**Values of minimum direct gap, surface energy and electron affinity for films that contain silver**

Values of minimum direct gap, surface energy and electron affinity are given for 15 films that contain silver. They were obtained from r2SCAN calculations run in VASP 6.6.1.

```
crystal          crystal structure    film  minimum direct gap (eV)  surface energy (J/m²)  electron affinity (eV)
CaAgAs(11-20)             P6_3/mmc   6.6 Å                    0.347                  0.955                   4.176
SrAgAs(11-20)             P6_3/mmc   8.9 Å                    0.470                  0.878                   3.246
BaAgBi(11-20)             P6_3/mmc   9.8 Å                    0.589                  0.644                   3.035
BaAgAs(11-20)             P6_3/mmc   9.0 Å                    0.691                  0.774                   2.734
Ag2HgGeSe4(100)              I-42m   8.8 Å                    0.703                  0.443                   5.169
CsAg3S2(100)                  C2/m  21.9 Å                    0.748                  0.439                   3.383
TaAgS3(110)                   Cmcm   6.5 Å                    0.749                  0.797                   5.024
GaInAg2Se4(100)                I-4  15.0 Å                    0.797                  0.605                   5.226
InAgSe2(110)                 I-42d  10.7 Å                    1.317                  0.345                   4.566
Ag2CO3(001)                 P2_1/m   9.8 Å                    1.599                  0.456                   4.978
KAgSb2S4(100)                   C2  10.2 Å                    1.674                  0.175                   3.464
Ag2S(010)                     Cmcm  10.4 Å                    1.721                  0.260                   4.357
AgGaS2(110)                  I-42d  12.0 Å                    2.069                  0.452                   4.163
AgHF2(11-20)                  R-3m   5.5 Å                    2.469                  0.258                   3.564
KAgBr2(10-10)                P-3m1  14.7 Å                    2.691                  0.165                   3.053
```

A higher surface energy mostly goes with a smaller minimum direct gap in these crystals. Counter to this, GaInAg2Se4(100) combines a higher surface energy than Ag2HgGeSe4(100) (0.605 J/m² against 0.443 J/m²) with a larger minimum direct gap (0.797 eV against 0.703 eV). Ag2CO3(001) and CsAg3S2(100) also depart from the tendency. Ag2CO3(001) has the higher surface energy (0.456 J/m² against 0.439 J/m²), but its minimum direct gap, 1.599 eV, is larger than that of CsAg3S2(100), 0.748 eV.